### Volume per atom and elastic constant C33 of crystals of two elements, calculated values

The following table holds 7 crystals of two elements together with their volume per atom and elastic constant C33, all calculated by me with rVV10 in Quantum ESPRESSO.

| crystal | structure | volume per atom (Å³) | C33 (GPa) |
|---|---|---|---|
| BN | R3m | 9.1 | 40.1 |
| AlN | P-6m2 | 12.9 | 29.7 |
| BP | P6_3/mmc | 16.6 | 29.4 |
| MoS2 | P6_3/mmc | 18.5 | 58.2 |
| MoSe2 | P6_3/mmc | 21.3 | 55.9 |
| GeS2 | P4_2/nmc | 22.5 | 33.7 |
| GaP | P6_3/mmc | 25.3 | 19.0 |

No clear tendency links the volume per atom to the elastic constant C33 among these crystals.